This table contains calculated Fermi velocities for 8 crystals of three elements. Method: LDA. Code: FLEUR MaX-R8.1. Structures: relaxed with PBE+D3(BJ) prior to these calculations. Mean atomic mass: computed from the formula, independent of the calculations.

```json
[
  {"crystal": "HfTeS", "mean atomic mass (u)": 112.72, "mean Fermi velocity (×10⁵ m/s)": 4.0},
  {"crystal": "ZrTeSe", "mean atomic mass (u)": 99.27, "mean Fermi velocity (×10⁵ m/s)": 4.3},
  {"crystal": "PtSeS", "mean atomic mass (u)": 102.04, "mean Fermi velocity (×10⁵ m/s)": 4.1},
  {"crystal": "TiTeSe", "mean atomic mass (u)": 84.81, "mean Fermi velocity (×10⁵ m/s)": 3.8},
  {"crystal": "HfTeSe", "mean atomic mass (u)": 128.35, "mean Fermi velocity (×10⁵ m/s)": 4.3},
  {"crystal": "AuBiTe2", "mean atomic mass (u)": 165.29, "mean Fermi velocity (×10⁵ m/s)": 3.4},
  {"crystal": "TaPF", "mean atomic mass (u)": 76.97, "mean Fermi velocity (×10⁵ m/s)": 3.7},
  {"crystal": "TaSeS", "mean atomic mass (u)": 97.33, "mean Fermi velocity (×10⁵ m/s)": 5.3}
]
```

No trend linking mean atomic mass to Fermi velocity is evident in the data. ZrTeSe and TaSeS have almost the same mean atomic mass (99.27 u and 97.33 u) but clearly different Fermi velocity (4.3 ×10⁵ m/s and 5.3 ×10⁵ m/s).